The work function and density of states near the Fermi level given here for 9 films with (101) faces are computed values. They come from HSE06 calculations carried out with the unnamed plane-wave code. Structural relaxation was done separately, using r2SCAN.

| crystal | crystal structure | film | work function (eV) | DOS within 0.2 eV of the Fermi level (states/eV per atom) |
|---|---|---|---|---|
| Ti4AlRu5(101) | P4/mmm | 8.9 Å | 3.49 | 0.283 |
| TiAu4(101) | I4/m | 16.9 Å | 5.03 | 0.315 |
| CrAl(101) | P4/nmm | 10.6 Å | 3.69 | 0.344 |
| La2BiTe(101) | I4_1/amd | 11.6 Å | 3.20 | 0.348 |
| Sc3AuRu2(101) | P4/mmm | 12.3 Å | 3.27 | 0.387 |
| Zr2TaGe2(101) | P4/mbm | 9.9 Å | 3.82 | 0.436 |
| Ni4Mo(101) | I4/m | 11.9 Å | 4.66 | 0.534 |
| Ti2N(101) | rutile | 5.1 Å | 2.88 | 0.658 |
| V8Au(101) | I4/mmm | 8.7 Å | 3.72 | 0.861 |

The work function of TiAu4(101) is the largest in this set, at 5.03 eV. At the other end, Ti2N(101) has a work function of 2.88 eV. Within this set, the density of states near the Fermi level does not follow the work function in any evident way. CrAl(101) and V8Au(101) are almost equal in work function. They are far apart in density of states near the Fermi level: 0.344 states/eV per atom against 0.861 states/eV per atom. Their values of work function are 3.69 eV and 3.72 eV.